# A table of films with (010) faces and their density of states near the Fermi level and work function

We calculated the density of states near the Fermi level and work function for 12 films with (010) faces with r2SCAN+rVV10 in VASP 6.6.1, and the results are listed below. The crystal structures themselves come from an earlier relaxation with PBE, a separate method.

| crystal | crystal structure | film | DOS within 0.2 eV of the Fermi level (states/eV per atom) | work function (eV) |
|---|---|---|---|---|
| ZrTi5N6(010) | C2/m | 13.7 Å | 0.412 | 3.18 |
| Ba2PdO3(010) | Immm | 6.2 Å | 0.560 | 3.35 |
| TiAlAs(010) | Fdd2 | 8.9 Å | 0.734 | 3.87 |
| TiTa4WC6(010) | C2/m | 14.1 Å | 0.354 | 4.08 |
| W3Si5Ge(010) | Fmm2 | 13.8 Å | 0.426 | 4.39 |
| WSiGe(010) | – | 8 Å, Ge at the surface | 0.540 | 4.50 |
| TaVH(010) | Fdd2 | 9.1 Å | 0.634 | 4.54 |
| WMo(010) | Cmmm | 4.5 Å | 0.929 | 4.57 |
| V3Ga(010) | Cmmm | 4.2 Å | 0.982 | 4.63 |
| TiMo2(010) | Fmmm | 11.4 Å | 1.013 | 4.65 |
| TaW2CN2(010) | Amm2 | 4.4 Å | 0.886 | 4.69 |
| Fe3Co2Ni(010) | Cmmm | 11.7 Å | 0.765 | 4.86 |

Crystals with a higher density of states near the Fermi level mostly have a larger work function as well. Here is one case that does not fit: the density of states near the Fermi level is 0.734 states/eV per atom for TiAlAs(010) and 0.540 states/eV per atom for WSiGe(010), while the work function is 3.87 eV for TiAlAs(010) and 4.50 eV for WSiGe(010), so TiAlAs(010) has the smaller work function of the two. Here is one more case that breaks the pattern. The density of states near the Fermi level is higher for V3Ga(010) (0.982 states/eV per atom) than for Fe3Co2Ni(010) (0.765 states/eV per atom), yet the work function of V3Ga(010), 4.63 eV, is smaller than the 4.86 eV found for Fe3Co2Ni(010). The density of states near the Fermi level runs from 0.354 states/eV per atom for TiTa4WC6(010) up to 1.013 states/eV per atom for TiMo2(010).